Results for point defects in crystals that contain niobium: density of states near the Fermi level, change in volume per atom and distance to the site's neighbours

In the table below are the density of states near the Fermi level, change in volume per atom and distance to the site's neighbours of 12 point defects in crystals that contain niobium. These values were not taken from elsewhere but calculated by us with r2SCAN in VASP.

```
crystal,crystal structure,defect,DOS within 0.4 eV of the Fermi level (states/eV per atom),change in volume (%),mean distance to neighbours (Å)
NbW2CN2,Amm2,10% O,0.34,0.4,2.2556
NbRh3,Cu3Au type,8.33% Pd,0.61,0.5,2.7541
HfNb3C4,R-3m,"Zr-doped, cell of 32 atoms",0.32,0.3,2.3082
TiNbSi4,C2/m,25% W,0.39,-0.7,2.6723
TiNbAl6,P4/mmm,"Cd-doped, cell of 32 atoms",0.35,1.5,2.8711
Nb3Sn,Pm-3n,"Bi-doped, cell of 32 atoms",1.07,0.4,2.9981
Nb3Sb,Pm-3n,"As-doped, cell of 32 atoms",0.66,-1.1,2.8971
Hf3NbN4,Pm-3m,6.25% Se,0.33,4.8,2.5356
NbSi2C3,P3m1,"P-doped, cell of 24 atoms",0.28,4.2,2.2500
NbC,rock salt,25% Cl,0.33,11.2,2.3783
Nb2MoSi6,C222,12.5% Ta,0.29,-0.1,2.6831
Hf2Ta2NbC5,R3m,"Pb-doped, cell of 30 atoms",0.25,2.8,2.3873
```

The highest density of states near the Fermi level in the table belongs to Bi-doped Nb3Sn (1.07 states/eV per atom), and the lowest to Pb-doped Hf2Ta2NbC5 (0.25 states/eV per atom). On the whole, crystals with a higher density of states near the Fermi level also tend to have a larger distance to the site's neighbours, although the trend is not without exceptions. This tendency does not hold everywhere. NbW2CN2 with 10% O has a higher density of states near the Fermi level than Nb2MoSi6 with 12.5% Ta (0.34 states/eV per atom against 0.29 states/eV per atom), yet its distance to the site's neighbours of 2.2556 Å is smaller than the 2.6831 Å of Nb2MoSi6 with 12.5% Ta. The 5 crystals that contain carbon have a mean density of states near the Fermi level of 0.30 states/eV per atom, against 0.53 states/eV per atom for the remaining ones.